**Calculated values: minimum direct gap, ionisation energy and electron affinity of films with (100) faces**

All values below are calculated results, not measurements: minimum direct gap, ionisation energy and electron affinity of 13 films with (100) faces, obtained with PBEsol using GPAW. Structures were not relaxed at this level but taken from an r2SCAN relaxation.

| crystal | crystal structure | film | minimum direct gap (eV) | ionisation energy (eV) | electron affinity (eV) |
|---|---|---|---|---|---|
| CaSO4(100) | Cmcm | 10.5 Å | 5.7 | 7.3 | 1.712 |
| SiO2(100) | rutile | 8.4 Å | 4.7 | 8.5 | 3.778 |
| Li2GeO3(100) | Cmc2_1 | 9.7 Å | 3.9 | 6.1 | 2.272 |
| NaNO2(100) | Imm2 | 8.9 Å | 2.4 | 5.4 | 3.147 |
| Cd3SeS2(100) | Imm2 | 4.2 Å | 2.2 | 5.9 | 3.726 |
| Ga2InAs2P(100) | Imm2 | 4.1 Å | 1.9 | 5.3 | 3.509 |
| Cd3Se2S(100) | Imm2 | 6.5 Å | 1.6 | 5.8 | 4.165 |
| Mg5Te3Se2(100) | C2/m | 9.2 Å | 1.5 | 5.3 | 3.800 |
| InTlS2(100) | I4/mcm | 3.9 Å | 1.4 | 5.6 | 4.142 |
| AlGa4P5(100) | Imm2 | 7.8 Å | 1.3 | 5.5 | 4.219 |
| SiGe(100) | Ama2 | 9.8 Å, H-capped | 0.9 | 4.5 | 3.562 |
| RbAuI3(100) | C2/m | 11.7 Å | 0.8 | 4.8 | 4.171 |
| In2AsN(100) | Pmn2_1 | 5.8 Å | 0.7 | 5.1 | 4.480 |

The ionisation energy of SiO2(100) is the highest in the set (8.5 eV), and that of SiGe(100) is the lowest (4.5 eV). As a rule, minimum direct gap and ionisation energy go up together here: a larger minimum direct gap mostly comes with a higher ionisation energy.

Compare NaNO2(100) with Cd3Se2S(100): minimum direct gap 2.4 eV against 1.6 eV, so NaNO2(100) has the larger minimum direct gap. Its ionisation energy, 5.4 eV, is still lower than the 5.8 eV of Cd3Se2S(100). Mean ionisation energy: 6.8 eV for the 4 crystals that contain oxygen, 5.3 eV for the remaining ones.